# Point defects in crystals that contain tellurium: distance to the site's neighbours and density of states near the Fermi level

Using CP2K with LDA, the distance to the site's neighbours and density of states near the Fermi level were calculated for 10 point defects in crystals that contain tellurium, and the results are collected in the table below.

| crystal | crystal structure | defect | mean distance to neighbours (Å) | DOS within 0.4 eV of the Fermi level (states/eV per atom) |
|---|---|---|---|---|
| CuTe | – | 6.25% P, sheet | 2.3552 | 0.336 |
| ZrMo3Te8 | Pm | P-doped, cell of 24 atoms | 2.4507 | 0.526 |
| MoTeSe | Pmn2_1 | 12.5% As | 2.5253 | 0.328 |
| Mo2Te3Se | Pm | 8.33% Bi | 2.8197 | 0.373 |
| MoTe2 | P2_1/m | 12.5% Bi | 2.8199 | 0.399 |
| MoTeS | Pm | 12.5% Bi | 2.8377 | 0.417 |
| TiTe2 | CdI2 type | 12.5% Bi, −1.6% biaxial strain in the (0001) plane | 2.8519 | 0.543 |
| GeSb2Te2Se2 | R-3m | Br-doped, cell of 28 atoms | 3.1104 | 0.429 |
| LaTe3 | – | Br-doped, sheet, cell of 32 atoms | 3.1278 | 0.673 |
| GaGe2BiTe5 | P3m1 | 20% Br | 3.1669 | 0.301 |

The distance to the site's neighbours ranges from 2.3552 Å for CuTe with 6.25% P up to 3.1669 Å for GaGe2BiTe5 with 20% Br. No clear tendency links the distance to the site's neighbours to the density of states near the Fermi level in these results. Mo2Te3Se with 8.33% Bi and TiTe2 with 12.5% Bi have nearly the same distance to the site's neighbours (2.8197 Å and 2.8519 Å), but their density of states near the Fermi level is clearly different, 0.373 states/eV per atom for Mo2Te3Se with 8.33% Bi and 0.543 states/eV per atom for TiTe2 with 12.5% Bi.